# Results for single layers: work function and maximum atomic spin moment

Calculated values of work function and maximum atomic spin moment are reported here for 10 single layers. All calculations used LDA as implemented in GPAW.

```
crystal	work function (eV)	max. spin moment of an atom (μB)
VS2	5.661	0.000
CoC2S2N2	4.645	0.705
NbVTe4	5.221	0.742
Ce2TeI2	3.969	0.851
Ta3CrTe3Se5	4.996	1.472
Ta3CrSe8	5.023	1.592
LiVI4	5.459	1.796
Ta3CrTe4Se4	4.973	2.240
Ta3CrTe8	4.945	2.310
CrSnTe3	4.933	2.720
```

The largest work function in the table belongs to VS2 (5.661 eV), the smallest to Ce2TeI2 (3.969 eV). Within this set, work function does not follow maximum atomic spin moment in any clear way.